# Calculated lattice parameter a and band gap of crystals of space group I-42m

For 7 crystals of space group I-42m, we calculated the lattice parameter a and band gap with r2SCAN-L, using VASP. The results are collected in the table below.

```
crystal     a (Å)  band gap (eV)
Ga2CdGeAs4  5.836            0.2
Ga2CdPbAs4  5.917            0.0
Mg2ScCuS4   5.534            2.1
Mg2AlCuS4   5.464            2.5
Li3BiO4     4.591            1.5
CdAg2GeTe4  6.378            0.0
AlCd2AgS4   5.842            1.6
```

At the top end of the lattice parameter a values sits CdAg2GeTe4 with 6.378 Å. At the bottom end is Li3BiO4 with 4.591 Å. Crystals with a larger lattice parameter a tend to have a smaller band gap, though not necessarily without exceptions. Compare Mg2ScCuS4 and Li3BiO4. Mg2ScCuS4 has the larger lattice parameter a, 5.534 Å against 4.591 Å, yet the band gap of Mg2ScCuS4, at 2.1 eV, is larger than the 1.5 eV of Li3BiO4. Averaged over the 4 crystals that contain cadmium, the lattice parameter a is 5.993 Å. For the remaining crystals it is 5.196 Å.